**Calculated values of elastic constant C13 and Poisson's ratio for crystals of four elements**

The following table collects the calculated elastic constant C13 and Poisson's ratio of 6 crystals of four elements. The calculations were carried out in GPAW 26.7.0 at the PBEsol level.

<table>
<tr><th>crystal</th><th>C13 (GPa)</th><th>Poisson's ratio</th></tr>
<tr><td>KSn2AsBr2 (P-6m2)</td><td>25.87</td><td>0.3177</td></tr>
<tr><td>MgHg2SeS2 (I-4m2)</td><td>49.69</td><td>0.3731</td></tr>
<tr><td>Cd2HgTe2S (P3m1)</td><td>32.11</td><td>0.3600</td></tr>
<tr><td>AlCd2AgS4 (I-42m)</td><td>59.78</td><td>0.3693</td></tr>
<tr><td>Zn2Hg2SeS3 (P3m1)</td><td>45.59</td><td>0.3509</td></tr>
<tr><td>NaLiAg2Se2 (P4mm)</td><td>33.10</td><td>0.3470</td></tr>
</table>

A higher elastic constant C13 goes, as a rule, with a higher Poisson's ratio. A counterexample is provided by AlCd2AgS4 and MgHg2SeS2. The elastic constant C13 is 59.78 GPa for AlCd2AgS4 and 49.69 GPa for MgHg2SeS2, so that of AlCd2AgS4 is higher. The Poisson's ratio is 0.3693 for AlCd2AgS4 and 0.3731 for MgHg2SeS2, so that of AlCd2AgS4 is lower. The elastic constant C13 ranges from 25.87 GPa for KSn2AsBr2 to 59.78 GPa for AlCd2AgS4.